# Volume per atom, lattice parameter b and formation energy of crystals of space group I2_12_12_1 that contain tin

This table shows the volume per atom, lattice parameter b and formation energy of 9 crystals of space group I2_12_12_1 that contain tin. None of the values is measured: all were calculated in the unnamed plane-wave code with r2SCAN.

\begin{tabular}{lrrr}
\hline
crystal & volume per atom (Å³) & b (Å) & formation energy (eV/atom) \\
\hline
SnSeS & 30.804 & 6.1189 & -0.410 \\
ZnSnBiP & 28.034 & 6.0748 & -0.039 \\
CdSnAsP & 26.884 & 6.0611 & -0.188 \\
MgSnAsP & 26.282 & 6.0270 & -0.415 \\
ZnSnSbP & 26.813 & 5.9821 & -0.133 \\
SiGe2Sn & 24.848 & 5.8484 & 0.065 \\
ZnSnAsP & 23.898 & 5.7643 & -0.265 \\
Si3Ge4Sn & 22.939 & 5.6921 & 0.047 \\
SiGe2SnC4 & 12.407 & 4.6461 & 0.287 \\
\hline
\end{tabular}

There is a tendency in the table for the lattice parameter b to be larger where the volume per atom is larger. An exception is ZnSnSbP. Its volume per atom (26.813 Å³) is larger than that of MgSnAsP (26.282 Å³), while its lattice parameter b (5.9821 Å) is smaller than that of MgSnAsP (6.0270 Å). The series ZnSnAsP 5.7643 Å, ZnSnSbP 5.9821 Å, ZnSnBiP 6.0748 Å differs in a single element, taken further down the same group each time. Along it the lattice parameter b grows at every step.